# Fermi velocity and maximum atomic spin moment across crystals that contain iridium

The Fermi velocity and maximum atomic spin moment below are computed values. We got them with PBEsol in FLEUR, for 14 crystals that contain iridium.

| crystal | structure | mean Fermi velocity (×10⁵ m/s) | max. spin moment of an atom (μB) |
|---|---|---|---|
| Ir2SiGe | Heusler | 3.175 | 0.00 |
| CdCoIrSi | P4mm | 3.896 | 0.16 |
| Co2IrMo | P4/mmm | 2.849 | 0.34 |
| CoIrMo2 | P3m1 | 3.527 | 0.76 |
| AlCoCuIr | F-43m | 2.724 | 0.85 |
| CoIrRu2 | P-6m2 | 4.407 | 1.12 |
| CoIrRu | P3m1 | 4.116 | 1.30 |
| CoIr | R-3m | 4.009 | 1.33 |
| Co2RhIr | R-3m | 3.539 | 1.58 |
| CrIr3 | Cu3Au type | 5.648 | 1.63 |
| FeNiIr2 | P-6m2 | 3.284 | 1.70 |
| Co3Ir | P-6m2 | 2.647 | 1.72 |
| Co2NiIr | P3m1 | 2.496 | 1.77 |
| MnGa2Ir | P4/mmm | 5.644 | 2.38 |

Which crystal has the highest Fermi velocity? That's CrIr3, at 5.648 ×10⁵ m/s. The lowest belongs to Co2NiIr, at 2.496 ×10⁵ m/s. In this set of crystals, the maximum atomic spin moment and the Fermi velocity don't show a clear connection. Mean Fermi velocity: 3.421 ×10⁵ m/s for the 10 crystals that contain cobalt, 4.438 ×10⁵ m/s for the others.